### Data for crystals that contain zinc: volume per atom, band gap and formation energy

The table below lists the volume per atom, band gap and formation energy of 6 crystals that contain zinc, as I calculated them with LDA in SIESTA 5.4.2.

| crystal | structure | volume per atom (Å³) | band gap (eV) | formation energy (eV/atom) |
|---|---|---|---|---|
| ZnAl | P4/mmm | 15.034 | 0.00 | 0.12 |
| ZnPbTe2 | P-4m2 | 35.901 | 0.23 | −0.08 |
| TiZn2 | cubic Laves | 13.924 | 0.00 | −0.27 |
| ZnAg2GeSe2S2 | Fmm2 | 22.307 | 0.00 | −0.29 |
| Zn2Cd4Te5S | P1 | 29.495 | 0.77 | −0.33 |
| ZnCd2F6 | P-3m1 | 11.643 | 2.93 | −2.50 |

I find that a higher formation energy usually goes with a smaller band gap here. The tendency does not hold for ZnPbTe2 and ZnAg2GeSe2S2. The formation energy of ZnPbTe2 is higher (−0.08 eV/atom against −0.29 eV/atom), but its band gap (0.23 eV) is larger than that of ZnAg2GeSe2S2 (0.00 eV).